Calculations with PBE+U in VASP provided the maximum atomic spin moment and band gap on the k-point mesh of the 6 crystals that contain germanium in the table. Gaps under 0.1 eV are given as zero.

```
crystal      structure  max. spin moment of an atom (μB)  gap on the k-point mesh (eV)
NaVGeO4           Pnma                               1.9                           2.2
CoAu2GeO4           Pc                               2.7                           1.4
Mn4GeO7           P6_3                               4.6                           1.3
Gd5Ge2B8        P4/mbm                               7.0                           0.0
GdNiIrGe2       P4/nmm                               6.9                           0.0
GdFe2Ru2Ge2       Pnnm                               7.0                           0.0
```

The 3 crystals that contain oxygen have a mean band gap on the k-point mesh of 1.6 eV, compared with 0.0 eV for the others. For most pairs of crystals in the table, the one with the larger maximum atomic spin moment has the smaller band gap on the k-point mesh.

The calculations give no information on the synthesizability of all of these crystals. Several exist only as computed structures.